Computed volume per atom, minimum optical phonon frequency, maximum zone-centre phonon frequency without LO shift and density for a set of crystals of two elements

For 9 crystals of two elements, the volume per atom, minimum optical phonon frequency, maximum zone-centre phonon frequency without LO shift and density listed here were calculated with PET-OMat-S, using UPET.

```
crystal              volume per atom (Å³)  min. optical phonon at Γ (cm⁻¹)  max. phonon at Γ, no LO shift (cm⁻¹)  density (g/cm³)
MnPd4 (I4/mmm)                      15.11                               83                                 243.2           10.567
Li2O (antifluorite)                  8.25                              441                                 525.1            2.004
ZnPt (WC type)                      14.98                              109                                 217.9           14.433
YbC6 (P6_3/mmc)                      9.96                               57                                1485.9            5.840
Nb3Al5 (P4/mmm)                     16.59                              109                                 316.3            5.175
Mg2Nb (Fddd)                        21.95                             -108                                 290.7            3.568
NiCu11 (P-6m2)                      11.70                               28                                 265.5            8.963
Nb3Co (Pm-3n)                       16.50                              121                                 304.0            8.496
PtSn (NiAs type)                    20.80                               76                                 179.9           12.524
```

At the top of the range in density stands ZnPt with 14.433 g/cm³, while Li2O, with 2.004 g/cm³, sits at the bottom. Where the density is higher, the maximum zone-centre phonon frequency without LO shift is usually lower. Against this tendency, YbC6 has a higher density than Mg2Nb (5.840 g/cm³ against 3.568 g/cm³) but a higher maximum zone-centre phonon frequency without LO shift (1485.9 cm⁻¹ against 290.7 cm⁻¹).

In the table of phonon frequencies, negative entries stand for imaginary frequencies, and an imaginary frequency indicates that the structure is not stable in this form.